The following table reports calculated values of the density and volume per atom for 13 crystals of space group F-43m, obtained at the PET-MAD-S 1.6 level in UPET. Unlike the other entries, the mean atomic mass is taken from the formula rather than from the calculations.

<table>
<tr><th>crystal</th><th>density (g/cm³)</th><th>mean atomic mass (u)</th><th>volume per atom (Å³)</th></tr>
<tr><td>CaLiTl2</td><td>7.5</td><td>113.94</td><td>25.33</td></tr>
<tr><td>BaAlCuH6</td><td>3.7</td><td>25.99</td><td>11.71</td></tr>
<tr><td>Li2AuGe</td><td>8.0</td><td>70.87</td><td>14.72</td></tr>
<tr><td>K2ZrZnO4</td><td>2.8</td><td>37.35</td><td>21.77</td></tr>
<tr><td>SrCaZrTiO6</td><td>4.7</td><td>36.28</td><td>12.81</td></tr>
<tr><td>Cu2S</td><td>6.1</td><td>53.05</td><td>14.41</td></tr>
<tr><td>SrCaZrNbO6</td><td>5.0</td><td>40.78</td><td>13.53</td></tr>
<tr><td>CuAgPdSb</td><td>9.8</td><td>99.90</td><td>16.87</td></tr>
<tr><td>BaSrZrSnO6</td><td>6.2</td><td>53.09</td><td>14.16</td></tr>
<tr><td>BaAlAgH6</td><td>3.9</td><td>30.91</td><td>13.04</td></tr>
<tr><td>Cu2Te</td><td>7.7</td><td>84.90</td><td>18.21</td></tr>
<tr><td>Li2InRh</td><td>6.3</td><td>57.90</td><td>15.34</td></tr>
<tr><td>Cu2Se</td><td>7.2</td><td>68.69</td><td>15.83</td></tr>
</table>

The largest volume per atom in the set belongs to CaLiTl2 (25.33 Å³), and the smallest to BaAlCuH6 (11.71 Å³). On the whole, the mean atomic mass and the volume per atom rise together: where the mean atomic mass is higher, the volume per atom is usually larger too. One departure from the trend concerns Li2AuGe and K2ZrZnO4. Although the mean atomic mass of Li2AuGe is higher, at 70.87 u compared with 37.35 u, its volume per atom is smaller, 14.72 Å³ against 21.77 Å³. For the 3 crystals that contain barium, the mean volume per atom comes to 12.97 Å³, and for the remaining crystals to 16.88 Å³.